Films with (111) faces: mean nearest-neighbour distance, maximum atomic spin moment, density of states near the Fermi level and work function

Here are mean nearest-neighbour distance, maximum atomic spin moment, density of states near the Fermi level and work function for 12 films with (111) faces. The calculations used PBE and were carried out in VASP 6.6.1.

```
crystal         crystal structure                     film  mean nearest-neighbour distance (Å)  max. spin moment of an atom (μB)  DOS within 0.2 eV of the Fermi level (states/eV per atom)  work function (eV)
Fe3Pt2Os3(111)                  –   9 Å, Os at the surface                                 2.57                               2.5                                                      1.079                 5.5
Ni3Pt(111)             Cu3Au type                    4.2 Å                                 2.51                               0.8                                                      1.821                 5.2
Ni2Cu3(111)                     –  10 Å, Ni at the surface                                 2.51                               0.4                                                      1.020                 5.1
Fe5Co6Ni9(111)                  –  10 Å, Co at the surface                                 2.47                               2.9                                                      0.981                 5.0
Co(111)                       fcc                   16.2 Å                                 2.45                               1.7                                                      1.063                 5.0
Ni3Pd(111)             Cu3Au type                    8.4 Å                                 2.52                               0.7                                                      1.812                 5.0
Fe2Co3Ni3(111)                  –   8 Å, Co at the surface                                 2.45                               2.8                                                      1.006                 5.0
Ni2Pt3(111)                     –  12 Å, Ni at the surface                                 2.62                               0.9                                                      1.887                 4.8
Fe3Pt(111)                      –   9 Å, Fe at the surface                                 2.61                               2.9                                                      1.217                 4.8
Co2Ru3(111)                     –  11 Å, Co at the surface                                 2.57                               1.7                                                      1.205                 4.7
Fe3Ni(111)             Cu3Au type                    4.1 Å                                 2.50                               2.7                                                      1.178                 4.7
Fe4Ag(111)                      –   8 Å, Ag at the surface                                 2.45                               2.6                                                      0.783                 4.2
```

Where the density of states near the Fermi level is higher, the mean nearest-neighbour distance is usually larger too. Ni3Pt(111) and Fe3Pt2Os3(111) run against this tendency. The density of states near the Fermi level of Ni3Pt(111) is higher, at 1.821 states/eV per atom against 1.079 states/eV per atom. Yet its mean nearest-neighbour distance is smaller, at 2.51 Å against 2.57 Å. The tendency also fails for Co(111) and Fe5Co6Ni9(111). Co(111) has the higher density of states near the Fermi level of the two, with 1.063 states/eV per atom compared to 0.981 states/eV per atom. Its mean nearest-neighbour distance of 2.45 Å is nevertheless smaller than the 2.47 Å of Fe5Co6Ni9(111).